Crystals of space group P4_2/nmc: band gap, volume per atom and density

For 10 crystals of space group P4_2/nmc we calculated the band gap, volume per atom and density with r2SCAN, using VASP 6.6.1. The results are collected in the table below.

\begin{tabular}{lrrr}
\hline
crystal & band gap (eV) & volume per atom (Å³) & density (g/cm³) \\
\hline
Mg3As2 & 1.702 & 23.6 & 3.131 \\
TiO2 & 2.887 & 9.8 & 4.499 \\
Zn3Sb2 & 0.000 & 24.7 & 5.911 \\
Zn3As2 & 0.224 & 20.3 & 5.665 \\
SnO2 & 1.655 & 11.4 & 7.295 \\
TiS2 & 0.254 & 18.3 & 3.389 \\
ZrSe2 & 0.760 & 24.1 & 5.711 \\
ZrS2 & 1.142 & 20.8 & 4.135 \\
HfO2 & 5.287 & 10.9 & 10.661 \\
Cd3As2 & 0.000 & 26.1 & 6.207 \\
\hline
\end{tabular}

- At 26.1 Å³, the volume per atom of Cd3As2 is the largest in the set. The smallest value, 9.8 Å³, belongs to TiO2.
- Broadly speaking, the band gap and the volume per atom move in opposite directions: where the former is larger, the latter is usually smaller.
- This tendency is not without exceptions. Mg3As2 has a larger band gap than TiS2 (1.702 eV against 0.254 eV), yet its volume per atom is larger (23.6 Å³ against 18.3 Å³).
- The mean volume per atom is 10.7 Å³ for the 3 crystals that contain oxygen and 22.6 Å³ for those that do not.